Calculated maximum shift of a host atom, outward shift of the neighbours and defect formation energy of point defects in crystals that contain germanium

Calculations with PBE in GPAW provided the maximum shift of a host atom, outward shift of the neighbours and defect formation energy of 12 point defects in crystals that contain germanium, which are summarized in the table below.

```
crystal      crystal structure                                                                                         defect  max. shift of a host atom (Å)  mean outward shift of neighbours (Å)  defect formation energy (eV)
SiGe5                   P6_3mc                                                            Ge-on-Si antisite, cell of 48 atoms                            0.1                                  0.04                           0.2
Zr4ZnGeC2                P-6m2                                                                   Zn vacancy, cell of 31 atoms                            0.1                                 -0.01                           1.5
GeSb2Te2Se2                  –                                       Te-on-Se antisite (3-fold site), sheet, cell of 28 atoms                            0.1                                  0.07                           0.1
Li2Be2GeS                 P4mm                                                            Be-on-Ge antisite, cell of 24 atoms                            0.1                                 -0.08                           1.9
GeSnO4                  P2_1/c                                                            Ge-on-Sn antisite, cell of 24 atoms                            0.1                                 -0.10                           0.9
GeO2                  I4_1/amd                                                                    O vacancy, cell of 29 atoms                            0.2                                  0.04                           1.7
LiGeB4                    Pmmm                                                      B vacancy (site 2 of 2), cell of 23 atoms                            0.3                                  0.23                           0.8
Si4GeC3                  P-43m                                                             C-on-Si antisite, cell of 32 atoms                            0.3                                 -0.26                           3.1
GeSeS                        –                                                             S vacancy, sheet, cell of 35 atoms                            0.3                                  0.32                           0.3
SiGe                      Amm2  Ge vacancy (next to 2 Ge and 2 Si), −1.2% biaxial strain in the (100) plane, cell of 31 atoms                            0.4                                 -0.26                           2.8
Si3Ge3SnC                  R3m                                                             C-on-Si antisite, cell of 32 atoms                            0.4                                 -0.43                           2.7
Ge2SnTe3                    Cm                                                     Te vacancy (site 3 of 3), cell of 23 atoms                            0.5                                 -0.15                           2.1
```

The largest outward shift of the neighbours in the table belongs to the S vacancy in GeSeS, at 0.32 Å, and the smallest to the C-on-Si antisite in Si3Ge3SnC, at -0.43 Å. The outward shift of the neighbours and the defect formation energy tend to move in opposite directions: a larger outward shift of the neighbours usually comes with a lower defect formation energy.

An exception is found in the O vacancy in GeO2 and the Ge-on-Sn antisite in GeSnO4. The outward shift of the neighbours is 0.04 Å for the O vacancy in GeO2 and -0.10 Å for the Ge-on-Sn antisite in GeSnO4, so the O vacancy in GeO2 has the larger outward shift of the neighbours, while its defect formation energy, 1.7 eV, is higher than that of the Ge-on-Sn antisite in GeSnO4, 0.9 eV. The same kind of deviation is seen between the B vacancy in LiGeB4 and the Ge-on-Si antisite in SiGe5. The outward shift of the neighbours of the B vacancy in LiGeB4 is larger than that of the Ge-on-Si antisite in SiGe5 (0.23 Å and 0.04 Å), and yet the defect formation energy of the B vacancy in LiGeB4 is higher, at 0.8 eV against 0.2 eV. The defects are treated as neutral. Atoms added or removed are exchanged with the pure elements, and the energies are given on that basis.